Computed minimum direct gap and density for crystals that contain carbon

We calculated the minimum direct gap and density of 15 crystals that contain carbon with r2SCAN, using the unnamed plane-wave code, and collected the results in this table. No calculation is needed for the mean atomic mass, since the formula fixes it. These calculations don't settle whether all of the crystals can be made, and some have so far appeared only on paper.

| crystal | minimum direct gap (eV) | mean atomic mass (u) | density (g/cm³) |
|---|---|---|---|
| TiSi3C4 (P3m1) | 1.608 | 23 | 3.399 |
| NiCO3 (R-3c) | 3.078 | 24 | 4.421 |
| AlInC3N6 (R3c) | 2.879 | 24 | 3.222 |
| Si4GeC5 (R3m) | 3.691 | 25 | 3.824 |
| RbCOF3 (P2_1/c) | 7.177 | 28 | 3.046 |
| HfSi7C8 (R3m) | 1.396 | 29 | 4.448 |
| Si4PbC5 (I-4m2) | 1.188 | 38 | 5.405 |
| HfSi3C4 (P3m1) | 1.478 | 39 | 5.540 |
| RbSeCF3 (P2_1/c) | 4.329 | 39 | 2.981 |
| Ga4C3 (R-3m) | 1.474 | 45 | 6.060 |
| CsCSN (Pnma) | 4.764 | 48 | 2.969 |
| Ge2SnC3 (Imm2) | 1.906 | 50 | 6.292 |
| BaC2 (C2/m) | 2.543 | 54 | 3.817 |
| LaCN (C2/m) | 0.778 | 55 | 5.313 |
| Ca3HfAs2C (P-6m2) | 0.515 | 66 | 4.525 |

There is a general tendency here: the minimum direct gap is mostly smaller where the density is higher. Not every pair fits. The density of Ge2SnC3 is higher than that of Ca3HfAs2C (6.292 g/cm³ against 4.525 g/cm³), and still the minimum direct gap of Ge2SnC3 is larger (1.906 eV against 0.515 eV). At 7.177 eV, the minimum direct gap of RbCOF3 is the largest minimum direct gap here. The smallest minimum direct gap is that of Ca3HfAs2C, at 0.515 eV.